I calculated the effective electron mass and minimum direct gap for 8 crystals that contain aluminium with revTPSS, using VASP, and put the results in the table below. The structures themselves come from an earlier relaxation with PBEsol, not with the method used here.

| crystal | electron mass (mₑ) | minimum direct gap (eV) |
|---|---|---|
| AlGa2P2N (I-4m2) | 0.161 | 0.7 |
| LaLuAl2O6 (R32) | 1.545 | 5.0 |
| YAlGa2N4 (P-42m) | 0.195 | 2.1 |
| ScAl2GaN4 (Pm) | 0.267 | 3.2 |
| AlGa3In2N6 (Cm) | 0.115 | 0.9 |
| ScAlGa2N4 (P-42m) | 0.251 | 2.8 |
| LaYAl2O6 (I-42m) | 0.605 | 3.7 |
| ScAl2InN4 (I-4) | 0.295 | 2.8 |

At the top end for minimum direct gap is LaLuAl2O6 with 5.0 eV. At the bottom is AlGa2P2N with 0.7 eV. Broadly, the crystals with a larger minimum direct gap are the ones with a larger effective electron mass, though there are exceptions. A case that breaks the pattern is ScAl2GaN4. Its minimum direct gap is larger than that of ScAl2InN4 (3.2 eV vs. 2.8 eV), and still its effective electron mass is smaller, 0.267 mₑ against 0.295 mₑ for ScAl2InN4. The mean minimum direct gap is 1.9 eV among the 5 crystals that contain gallium and 3.8 eV among the remaining ones.